The rows hold 10 crystals that contain lithium. Their band gaps are calculated values, obtained with G0W0@PBE in VASP 6.6.1. Before these calculations, each structure was relaxed with PBEsol. The mean atomic mass is not a calculated result. It follows from the formula.

```
crystal,mean atomic mass (u),band gap (eV)
K3Li3AsP (R3m),30.5,1.780
Li2NbSbO6 (R-3),32.5,4.491
CaLiF3 (cubic perovskite),20.8,10.686
LiBeP (P4/nmm),15.6,1.902
LiYSe2 (R-3m),63.4,2.522
Li2HfMoO6 (R3),38.4,4.910
LiBr (zinc blende),43.4,7.547
BaLi2Se2 (I4/mmm),61.8,2.871
LiBr (wurtzite),43.4,7.570
LiTaNbAgO6 (R3),48.5,3.695
```

Mean atomic mass and band gap show no clear relation in this table. CaLiF3 has the largest band gap in the table, 10.686 eV. K3Li3AsP has the smallest band gap, 1.780 eV.